Listed here are 19 films with (100) faces together with their minimum direct gap and mean nearest-neighbour distance, each obtained from a PBEsol calculation in VASP.

| crystal | crystal structure | film | minimum direct gap (eV) | mean nearest-neighbour distance (Å) |
|---|---|---|---|---|
| SiO2(100) | I4_1/amd | 7.0 Å | 4.6 | 1.701 |
| MgCdF4(100) | Cmmm | 7.0 Å | 3.8 | 2.021 |
| Si2CN4(100) | Aea2 | 5.5 Å | 3.6 | 1.465 |
| GaNO4(100) | I-4 | 4.5 Å | 3.2 | 1.422 |
| MgSiO3(100) | C2/m | 10.3 Å | 3.2 | 1.774 |
| Al3InO6(100) | – | 12 Å, In at the surface | 3.1 | 1.804 |
| BaSrTiSnO6(100) | I-4 | 11.3 Å | 2.6 | 2.060 |
| TaNO(100) | C2/m | 6.2 Å | 2.4 | 1.954 |
| ScInO3(100) | C2/m | 5.7 Å | 2.0 | 2.046 |
| Al5As4P(100) | I-4m2 | 4.0 Å | 2.0 | 2.372 |
| Al4InAs2P3(100) | Imm2 | 4.0 Å | 1.8 | 2.342 |
| Al4GaAs5(100) | Imm2 | 4.0 Å | 1.8 | 2.397 |
| AlGa2AsP2(100) | I-4m2 | 3.9 Å | 1.8 | 2.312 |
| NaMgAs(100) | P4/nmm | 10.9 Å | 0.8 | 2.717 |
| Al3Sb2P(100) | Imm2 | 10.5 Å | 0.8 | 2.454 |
| LiSbTe2(100) | P-42_1m | 14.6 Å | 0.7 | 2.887 |
| Hg5TeSe4(100) | I-4m2 | 8.8 Å | 0.5 | 2.619 |
| K5Sr2Bi3(100) | I4/mmm | 5.7 Å | 0.4 | 3.446 |
| Sr4MgZnN4(100) | Cmmm | 5.4 Å | 0.2 | 2.149 |

At 4.6 eV, the minimum direct gap of SiO2(100) is the largest listed, whereas that of Sr4MgZnN4(100), at 0.2 eV, is the smallest. The minimum direct gap and the mean nearest-neighbour distance largely move against each other, and a smaller mean nearest-neighbour distance is found mostly among the crystals whose minimum direct gap is larger. Among the crystals that break the pattern are NaMgAs(100) and Sr4MgZnN4(100), where a larger minimum direct gap for NaMgAs(100) (0.8 eV against 0.2 eV) goes with a larger mean nearest-neighbour distance (2.717 Å against 2.149 Å). A mean minimum direct gap of 3.8 eV is found for the 3 crystals that contain silicon, compared with 1.7 eV for all other entries.